## Table of band gaps: crystals of three elements

For this table we calculated the band gaps of 16 crystals of three elements, using HSE06@PBE as implemented in GPAW. The structures used here were relaxed beforehand with PBEsol. Unlike the other columns, the mean atomic mass is worked out from the formula alone.

| crystal | structure | mean atomic mass (u) | band gap (eV) |
|---|---|---|---|
| GeSn6C5 | R3 | 70 | 0.8 |
| LiZnSb | P6_3mc | 65 | 1.0 |
| SbPS4 | I-4 | 47 | 1.0 |
| Ag2IBr | Amm2 | 106 | 1.3 |
| B2SbAs | P-4m2 | 55 | 1.4 |
| Al5GaSb6 | Cm | 78 | 1.4 |
| Ga3As2P | P6_3mc | 65 | 1.5 |
| LiAgTe | half-Heusler | 81 | 1.6 |
| Ga7As3P4 | R3 | 60 | 2.1 |
| ZrMoO5 | I4mm | 38 | 2.7 |
| ZnAl2S4 | spinel | 35 | 3.4 |
| TaNbO5 | Pmn2_1 | 51 | 4.0 |
| SnCO4 | Cc | 32 | 4.1 |
| YAl7N8 | Cmmm | 24 | 4.6 |
| Na3ClF2 | C2/m | 24 | 6.4 |
| RbAlF4 | P4/mbm | 31 | 9.5 |

The mean atomic mass mostly runs against the band gap: when the band gap is larger, the mean atomic mass is usually lower. One exception is LiAgTe. Its band gap is larger than that of SbPS4 (1.6 eV against 1.0 eV), yet its mean atomic mass is higher (81 u against 47 u). Ag2IBr likewise does not follow the tendency when set against GeSn6C5. With 1.3 eV, its band gap is larger than the 0.8 eV of GeSn6C5, while its mean atomic mass is higher, at 106 u compared with 70 u. If you sort by band gap, RbAlF4 comes out on top with 9.5 eV, while GeSn6C5 sits at the bottom with 0.8 eV.